## Crystals of space group P3m1 that contain selenium, formation energy and effective electron mass

This table lists the formation energy and effective electron mass of 6 crystals of space group P3m1 that contain selenium, which I calculated with r2SCAN in GPAW.

| crystal | formation energy (eV/atom) | electron mass (mₑ) |
|---|---|---|
| ZnHgSeS | −0.5643 | 0.081 |
| Zn3HgSe4 | −0.6806 | 0.090 |
| Mn2Cd4Se3S3 | −0.8409 | 0.120 |
| Zn3Te2Se | −0.6418 | 0.131 |
| Zn2Cd4Se3S3 | −0.7970 | 0.135 |
| Mg3Cd3Te5Se | −0.8425 | 0.174 |

Crystals with a larger effective electron mass mostly have a lower formation energy. Zn3Te2Se has a larger effective electron mass than Zn3HgSe4 (0.131 mₑ against 0.090 mₑ), yet its formation energy is higher (−0.6418 eV/atom against −0.6806 eV/atom). The effective electron mass is largest for Mg3Cd3Te5Se, at 0.174 mₑ, and smallest for ZnHgSeS, at 0.081 mₑ.